# Calculated volume per atom and net spin moment per atom for crystals that contain palladium

Below, the volume per atom and net spin moment per atom of 16 crystals that contain palladium are shown. These values were obtained from PBEsol calculations in GPAW 26.7.0.

```
crystal     structure  volume per atom (Å³)  net moment per atom (μB)
Co2PdPt        P2_1/m                  12.9                      1.08
CoPd             Pmma                  12.8                      1.13
CoPd        CsCl type                  12.9                      1.12
Mn2Pd5Pt       P4/mmm                  14.3                      1.06
VFeNi3Pd3       P-4m2                  12.5                      0.66
VCoNi3Pd3       P-4m2                  12.4                      0.40
Co2NiPd        P2_1/m                  11.6                      1.10
Fe4Co3Pd       P4/mmm                  11.7                      2.06
Fe3Co2Pd       P4/mmm                  11.8                      1.99
FePd2Rh       Heusler                  14.0                      0.91
AlFeCo3Pd3      P-4m2                  12.6                      1.02
AgPd2Ru       Heusler                  15.1                      0.65
MnCo2Pd        P2_1/m                  11.5                      0.57
Co2PdPt          Pmmm                  12.9                      1.12
MnPd7            Cmmm                  14.5                      0.59
FeNiPdRh         Pmmm                  12.7                      1.20
```

A clear link between volume per atom and net spin moment per atom is not seen here. At the top of the range in net spin moment per atom stands Fe4Co3Pd, with 2.06 μB. At the bottom stands VCoNi3Pd3, with 0.40 μB.